**Films with (111) faces: density of states near the Fermi level and work function**

Each row gives one of 14 films with (111) faces, with the density of states near the Fermi level and work function calculated with PBEsol in Quantum ESPRESSO 7.5. The geometries used here had been relaxed with PBE.

```
crystal         crystal structure                     film  DOS within 0.2 eV of the Fermi level (states/eV per atom)  work function (eV)
Ni2Cu3Pt(111)                   –  13 Å, Pt at the surface                                                        1.0                 5.6
Fe5Ni9Pt6(111)                  –  10 Å, Pt at the surface                                                        0.8                 5.5
PdSe2(111)                   Pa-3                    7.2 Å                                                        0.7                 5.5
Pd(111)                       fcc                   11.4 Å                                                        2.3                 5.4
Ni2Pd(111)                      –  12 Å, Pd at the surface                                                        1.5                 5.3
Ni(111)                         –  12 Å, Ni at the surface                                                        1.8                 5.2
Co(111)                       fcc                   18.3 Å                                                        1.1                 5.1
Ni3Si(111)             Cu3Au type                    6.1 Å                                                        1.0                 5.0
NiSi2(111)               fluorite                   15.7 Å                                                        0.3                 4.7
Ti(111)                       fcc                   19.0 Å                                                        1.8                 4.5
Al2Pd(111)           antifluorite                   13.7 Å                                                        0.4                 4.3
Zr3Al(111)             Cu3Au type                   10.1 Å                                                        1.5                 4.2
Nb(111)                       bcc                   10.5 Å                                                        1.3                 3.9
Ti2H3Br(111)                    –  10 Å, Br at the surface                                                        0.5                 3.4
```

Ni2Cu3Pt(111) has the largest work function in the table (5.6 eV). The smallest belongs to Ti2H3Br(111) (3.4 eV). Across these crystals, the density of states near the Fermi level gives no clear guide to the work function. For the 6 crystals that contain nickel, the mean work function comes to 5.2 eV. For the others it comes to 4.5 eV.